### Computed values: formation energy, mean nearest-neighbour distance and minimum optical phonon frequency of crystals that contain indium

This table holds calculated formation energy, mean nearest-neighbour distance and minimum optical phonon frequency for 14 crystals that contain indium. The method was MACE-MPA-0, run in MACE.

```
crystal	formation energy (eV/atom)	mean nearest-neighbour distance (Å)	min. optical phonon at Γ (cm⁻¹)
Sc4In2BN7 (Imm2)	-0.779	2.087	-571.03
InAuO (P4/mmm)	-0.030	2.375	-149.54
La2InSi2Pb (Imm2)	-0.393	2.849	-45.88
InAu7O4 (C2/m)	-0.116	2.082	-33.82
InPbS2 (P4/mmm)	-0.439	2.929	24.97
GaIn4Sb3As2 (R3m)	-0.160	2.718	26.13
In3Au2 (P-3m1)	-0.189	2.866	30.98
In2PTe (Imma)	-0.076	2.772	34.66
In2Ni2CuAg (Amm2)	0.007	2.563	36.94
Al2GaInSb4 (Cm)	-0.148	2.699	43.28
In2AsP (R3m)	-0.234	2.614	52.54
In2Ni3Au (P-3m1)	-0.109	2.647	79.45
Li2InPd (F-43m)	-0.493	2.783	129.69
YInO3 (R3c)	-2.681	2.182	131.35
```

The minimum optical phonon frequency and the formation energy are not clearly related here. The minimum optical phonon frequency is highest for YInO3 and lowest for Sc4In2BN7. The values are 131.35 cm⁻¹ and -571.03 cm⁻¹. Compare Li2InPd and YInO3. Their minimum optical phonon frequency is close, at 129.69 cm⁻¹ and 131.35 cm⁻¹. Their formation energy is far apart, at -0.493 eV/atom and -2.681 eV/atom.

The phonon table lists imaginary frequencies as negative numbers. Any such value means the structure is not stable in this arrangement.